**Crystals that contain oxygen compared by band gaps**

The table lists the band gaps of 9 crystals that contain oxygen, calculated with LDA in SIESTA 5.4.2. Structure relaxation had been done beforehand with PBEsol. The mean atomic mass is not a calculated result. It follows from the chemical formula.

```
crystal       structure  band gap (eV)  mean atomic mass (u)
Ca2MgP2H4O10        P-1            5.5                    17
Mg2SiGeO6            Cc            3.5                    25
Si2GeO6            C222            4.2                    25
MnCrO4             Cmmm            0.0                    28
Ba2CaTi3O9         Cmmm            1.7                    40
HfTiNbVO8            Pm            0.0                    42
HfTiO4           Pmn2_1            3.3                    48
Hf2TiNbO8         P-42m            0.0                    52
LiW2O4           spinel            0.0                    63
```

Crystals with larger band gaps mostly have lower mean atomic masses. The trend does not always hold. HfTiO4 has a larger band gap than MnCrO4 (3.3 eV against 0.0 eV), yet its mean atomic mass is higher: 48 u compared with 28 u.

These results do not establish that all of the crystals can be synthesized, and some exist only as calculated structures.